Crystals that contain hydrogen: c-axis phonon-limited electron mobility at 300 K, elastic constant C33 and minimum direct gap

Below are the c-axis phonon-limited electron mobility at 300 K, elastic constant C33 and minimum direct gap of 6 crystals that contain hydrogen. We calculated them with PBEsol, using Quantum ESPRESSO 7.5. The mobility also draws on other calculations: HSE06 bands from VASP, and GGA electron–phonon couplings from Quantum ESPRESSO.

| crystal | c-axis phonon-limited electron mobility at 300 K (cm²/(V s)) | C33 (GPa) | minimum direct gap (eV) |
|---|---|---|---|
| YHSe (P-6m2) | 204 | 191.72 | 1.8 |
| MgH2 (rutile) | 186 | 132.01 | 4.4 |
| BaGaGeH (P3m1) | 93 | 62.69 | 0.2 |
| Ca2HN (R-3m) | 86 | 78.97 | 2.0 |
| SrGaGeH (P3m1) | 70 | 65.42 | 0.4 |
| Sr2HN (R-3m) | 59 | 63.78 | 1.8 |

Crystals with a higher c-axis phonon-limited electron mobility at 300 K tend to have a higher elastic constant C33 as well. The rule is not strict. BaGaGeH and SrGaGeH break the pattern. With 93 cm²/(V s) against 70 cm²/(V s), BaGaGeH has the higher c-axis phonon-limited electron mobility at 300 K. Its elastic constant C33 of 62.69 GPa is lower than the 65.42 GPa of SrGaGeH. YHSe has the highest c-axis phonon-limited electron mobility at 300 K in the table, at 204 cm²/(V s). Sr2HN has the lowest c-axis phonon-limited electron mobility at 300 K, at 59 cm²/(V s).